# Calculated density and volume per atom for crystals that contain arsenic

The table below lists the density and volume per atom of 9 crystals that contain arsenic, all calculated with PET-OMat-S in UPET.

| crystal | structure | density (g/cm³) | volume per atom (Å³) |
|---|---|---|---|
| Al5SbAs2P2 | Imm2 | 3.29 | 23.616 |
| Al3In3SbAs3P2 | P31m | 4.38 | 26.364 |
| Ga3AsP2 | P-4m2 | 4.39 | 21.804 |
| Ga8As5P3 | Amm2 | 4.70 | 22.655 |
| AlGa8InAs10 | P-4 | 4.94 | 24.334 |
| Ga6SbAs5 | Cm | 5.10 | 24.833 |
| GaSbAsN | Pm | 5.80 | 20.059 |
| CaFeCoAs2 | I-4m2 | 6.05 | 16.713 |
| TaNbAsP | Pc | 9.34 | 16.887 |

Crystals with a higher density mostly have a smaller volume per atom, although the trend is not strict. The tendency does not hold for Ga6SbAs5 and Ga3AsP2. Although the density of Ga6SbAs5 is higher (5.10 g/cm³ against 4.39 g/cm³), its volume per atom is larger than that of Ga3AsP2 (24.833 Å³ against 21.804 Å³). Although Ga6SbAs5 has the larger volume per atom, it is the denser of the two because its atoms are heavier on average, with a mean atomic mass of 76 u against 58 u for Ga3AsP2. Since density is the mean atomic mass divided by the volume per atom, this is enough to explain the difference. Taken as a group, the 3 crystals that contain aluminium have a mean density of 4.20 g/cm³, the others one of 5.90 g/cm³.